**Calculated densities of crystals that contain aluminium**

This table holds calculated densities for 18 crystals that contain aluminium. I ran the calculations in VASP at the SG4 level. Unlike the other columns, the mean atomic mass comes from the formula, not from the calculations.

```
crystal       structure  mean atomic mass (u)  density (g/cm³)
AlO              I4/mmm                  21.5              2.8
TiAl3              Pmmm                  32.2              3.3
Al7Cu              Cmmm                  31.6              3.4
Al5Cu            I4/mcm                  33.1              3.4
AlInS2             C2/c                  51.5              3.8
AlCuSeS      I2_12_12_1                  50.4              4.3
MgAlGaO4           Imma                  26.4              4.4
Al2Ni          I4_1/amd                  37.6              4.5
Al3Ag              Pmmm                  47.2              4.8
Al2InAgTe4          I-4                  98.4              5.7
Al3NiCuRu          Amm2                  50.7              6.5
Al3NiCuRh          Amm2                  51.0              6.5
LaAlO3             R-3c                  42.8              6.6
Al6Co2RhRu3        Cmmm                  57.2              7.5
AlCuPd2            Pmmm                  75.8              9.3
AlCuPd2          P4/mmm                  75.8              9.4
AlPt             P4/mmm                 111.0             12.9
AlInPt6          P4/mmm                 164.0             17.9
```

Crystals with a higher mean atomic mass mostly have a higher density as well. I note AlInS2 and LaAlO3 as one departure from the rule. The mean atomic mass of AlInS2 (51.5 u) is higher than that of LaAlO3 (42.8 u), and still its density, 3.8 g/cm³, is lower than 6.6 g/cm³. I find AlInS2 to be less dense than LaAlO3 despite its heavier atoms. Each atom occupies more space (22.76 Å³ against 10.75 Å³), and that accounts for the difference. The tendency likewise fails for Al5Cu and MgAlGaO4. With 33.1 u, Al5Cu has the higher mean atomic mass of the two (MgAlGaO4: 26.4 u), and still its density of 3.4 g/cm³ is lower than the 4.4 g/cm³ of MgAlGaO4. The lower density of Al5Cu comes from the larger volume per atom: 16.10 Å³ for Al5Cu against 9.96 Å³ for MgAlGaO4. This more than makes up for the heavier atoms of Al5Cu. The density of AlInPt6, 17.9 g/cm³, is the highest in the table, and that of AlO, 2.8 g/cm³, is the lowest.